Maximum gap near the Fermi level and change in volume per atom computed for point defects in crystals that contain magnesium

For 13 point defects in crystals that contain magnesium we compute the maximum gap near the Fermi level and change in volume per atom with PBEsol, using VASP 6.6.1, and collect the results in the table below.

```
crystal,crystal structure,defect,max. gap near the Fermi level (eV),change in volume (%)
BaMg2P2,P-3m1,"Cu-doped, cell of 30 atoms",0.88,-1.6
MgPbTeSe,R3m,14.3% Au,0.30,-0.9
MgCr2O4,I4_1/amd,"Zn-doped, cell of 28 atoms",1.31,-0.1
Na2MgSe2,Ibam,"As-doped, cell of 30 atoms",1.33,0.4
Mg2AsI,P3m1,"25% Te, −0.75% biaxial strain in the (0001) plane",1.16,0.4
Mg3TeSeS,Imm2,"As-doped, cell of 30 atoms",1.47,1.2
MgZn3O4,P3m1,4.17% Sn,0.44,1.5
Mg3ZnSe4,Cmmm,"Sb-doped, cell of 32 atoms",0.33,2.4
MgCd2S3,P3m1,"Cl-doped, cell of 24 atoms",1.30,2.7
Mg6ZnCdO8,P2/m,6.25% F,2.29,2.7
Mg4ZnO5,C2/m,10% F,2.65,4.1
Mg4ZrSnO8,P2/m,12.5% Bi,2.63,6.4
MgO,rock salt,12.5% F,3.61,6.4
```

The mean change in volume per atom is 3.5 % among the 6 crystals that contain oxygen and 0.7 % among the others. The table shows a general tendency for the change in volume per atom to rise as the maximum gap near the Fermi level rises. Zn-doped MgCr2O4 and Sb-doped Mg3ZnSe4 depart from the trend. With a maximum gap near the Fermi level of 1.31 eV, Zn-doped MgCr2O4 exceeds Sb-doped Mg3ZnSe4 (0.33 eV), yet the change in volume per atom of Zn-doped MgCr2O4, −0.1 %, is smaller than that of Sb-doped Mg3ZnSe4, 2.4 %.